Calculated elastic constant C33, elastic constant C11 and lattice parameter a of crystals of space group P3m1

In the following table, 8 crystals of space group P3m1 are compared by their elastic constant C33, elastic constant C11 and lattice parameter a, each value calculated with PBEsol+D3 in SIESTA 5.4.2.

| crystal | C33 (GPa) | C11 (GPa) | a (Å) |
|---|---|---|---|
| Al2SbAs | 135.4 | 109.5 | 4.174 |
| Al4Se3S | 45.0 | 99.6 | 3.680 |
| ZnCdSe2 | 109.3 | 83.2 | 4.124 |
| Al3SbAsP | 138.2 | 123.9 | 4.076 |
| MgZnSe2 | 99.8 | 83.7 | 4.093 |
| CdZnS2 | 135.0 | 105.7 | 3.927 |
| AlGa2Sb3 | 108.6 | 102.1 | 4.332 |
| GaAlN2 | 392.0 | 367.5 | 3.140 |

A tendency can be seen for the elastic constant C33 to be higher in crystals whose elastic constant C11 is higher. For Al4Se3S and ZnCdSe2 the tendency does not hold. With 99.6 GPa, the elastic constant C11 of Al4Se3S is higher than the 83.2 GPa of ZnCdSe2, yet its elastic constant C33, 45.0 GPa, is lower than 109.3 GPa.